Table of density and volume per atom for crystals that contain nitrogen

For 13 crystals that contain nitrogen, density and volume per atom were calculated with PBEsol using VASP. The results are listed below.

```
crystal       structure  density (g/cm³)  volume per atom (Å³)
VW7N8              P3m1            15.31                   9.8
GaInAsN              Pc             6.04                  18.8
Zr3Ti3C2N4         Pmm2             6.32                  10.9
TiTaNbN3           Pmm2             9.78                  10.3
Ge3N4              P31c             5.22                  12.4
TiTaN2              P-6             9.96                  10.7
Ta3Nb4N7           C2/m            11.42                  10.5
Hf2NbVN4            P-1            10.89                  10.6
LaBN2               P-1             5.95                  12.4
Ta3VW2N6           Pmm2            14.29                  10.1
AlGaAsN          Pmc2_1             4.81                  16.0
AlGaIn2As2N2         Pm             5.57                  18.8
TiGaN2           P4/mmm             6.31                   9.6
```

Volume per atom generally runs against density: crystals whose density is higher mostly have a smaller volume per atom. Ta3Nb4N7 and TiGaN2 do not fit this pattern. Density is higher for Ta3Nb4N7 (11.42 g/cm³ against 6.31 g/cm³), while its volume per atom is larger (10.5 Å³ against 9.6 Å³). With a mean atomic mass of 72 u against 36 u, the atoms of Ta3Nb4N7 are heavier than those of TiGaN2. This more than compensates for its larger volume per atom and makes Ta3Nb4N7 the denser crystal. Of the crystals, 3 contain arsenic. Their volume per atom averages 17.9 Å³, against 10.7 Å³ for the remainder. GaInAsN (density 6.04 g/cm³, volume per atom 18.8 Å³) and LaBN2 (density 5.95 g/cm³, volume per atom 12.4 Å³) match closely in density but not in volume per atom.